**Results for sheets that contain germanium: band gap, ionisation energy and electron affinity**

The band gap, ionisation energy and electron affinity in the following table are calculated values. They were obtained with LDA in VASP 6.6.1 for 10 sheets that contain germanium. For the structure relaxation, rev-vdW-DF2 was used, which is not the method behind the values shown here.

| crystal | form | band gap (eV) | ionisation energy (eV) | electron affinity (eV) |
|---|---|---|---|---|
| GeSe | 2 layers | 0.918 | 4.8 | 3.9 |
| GeSnSe2 | 4 layers | 0.590 | 4.9 | 4.3 |
| GeS | 4 layers | 1.217 | 5.1 | 3.9 |
| GeSnBi4Te8 | single layer | 0.626 | 5.2 | 4.6 |
| GeBi2Te4 | single layer | 0.928 | 5.4 | 4.5 |
| Ge2PBr | 2 layers | 1.099 | 5.7 | 4.6 |
| GeSnS3 | 2 layers | 1.411 | 5.7 | 4.3 |
| Ge2NCl | 2 layers | 0.861 | 5.7 | 4.9 |
| GePbS3 | 2 layers | 1.778 | 6.1 | 4.3 |
| TlGeF3 | 2 layers | 3.286 | 6.1 | 2.8 |

As a tendency, a crystal with a larger band gap also has a higher ionisation energy. Not every pair fits. Take GeS (band gap 1.217 eV, ionisation energy 5.1 eV) and Ge2NCl (band gap 0.861 eV, ionisation energy 5.7 eV): GeS has the larger band gap, yet its ionisation energy is lower.